For 14 crystals that contain antimony, the minimum direct gap and formation energy were calculated with PBEsol using Quantum ESPRESSO 7.5 and are given below. The mean atomic mass listed in the table is obtained from the formula alone.

| crystal | structure | mean atomic mass (u) | minimum direct gap (eV) | formation energy (eV/atom) |
|---|---|---|---|---|
| MgSiSbAs | I2_12_12_1 | 62.3 | 0.6 | -0.13 |
| Al4GaSb3P2 | R3m | 60.5 | 0.2 | -0.23 |
| NaSrSb | half-Heusler | 77.5 | 1.7 | -0.78 |
| Ta3SbO10 | Pm | 58.9 | 2.3 | -2.37 |
| SbO2 | C2/c | 51.3 | 2.3 | -1.41 |
| Al2GaSbP2 | Imm2 | 51.2 | 0.7 | -0.34 |
| SbO2 | Pna2_1 | 51.3 | 2.0 | -1.38 |
| Al2GaIn2Sb5 | C2 | 96.2 | 0.4 | -0.10 |
| Rb3Sb2Cl9 | P321 | 58.5 | 2.4 | -1.44 |
| Al2Ga3Sb5 | R3m | 87.2 | 0.2 | -0.11 |
| Al2GaSbAs2 | I-4m2 | 65.9 | 0.9 | -0.26 |
| Al5GaSb6 | P31m | 77.9 | 0.7 | -0.11 |
| IrSbSe | Pca2_1 | 131.0 | 1.2 | -0.47 |
| GaBSbP | P3m1 | 58.3 | 0.8 | -0.02 |

A general tendency is observed for the formation energy to fall as the minimum direct gap rises. An exception is formed by GaBSbP and Al4GaSb3P2: GaBSbP has the larger minimum direct gap (0.8 eV against 0.2 eV), yet its formation energy is higher (-0.02 eV/atom against -0.23 eV/atom).

Among the crystals listed, GaBSbP has the highest formation energy, at -0.02 eV/atom, and Ta3SbO10 the lowest, at -2.37 eV/atom. Crystals that contain oxygen, 3 in number, average -1.72 eV/atom in formation energy, while the remaining crystals average -0.36 eV/atom.